For 8 films with (11-20) faces, the work function and maximum atomic spin moment were calculated with r2SCAN using VASP, and the results are collected in the table below. The geometries used here were obtained from an earlier relaxation with PBEsol.

\begin{tabular}{lrrrr}
\hline
crystal & crystal structure & film & work function (eV) & max. spin moment of an atom (μB) \\
\hline
CrB2(11-20) & P6/mmm & 5.9 Å & 5.5 & 0.973 \\
CrCuSe2(11-20) & R3m & 3.7 Å & 5.1 & 3.298 \\
CrCuS2(11-20) & R3m & 3.5 Å & 5.0 & 3.122 \\
MnAlPt(11-20) & P6\_3/mmc & 8.6 Å & 4.8 & 3.991 \\
NiCu(11-20) & R-3m & 6.2 Å & 4.4 & 0.806 \\
CoNi(11-20) & WC type & 8.6 Å & 4.4 & 2.093 \\
CrTe(11-20) & NiAs type & 6.1 Å & 4.3 & 3.971 \\
FeNi(11-20) & WC type & 4.9 Å & 4.2 & 3.129 \\
\hline
\end{tabular}

In this table, the maximum atomic spin moment and the work function show no clear relationship. The work function ranges from 4.2 eV for FeNi(11-20) to 5.5 eV for CrB2(11-20). The mean work function is 4.3 eV among the 3 crystals that contain nickel and 4.9 eV among the rest.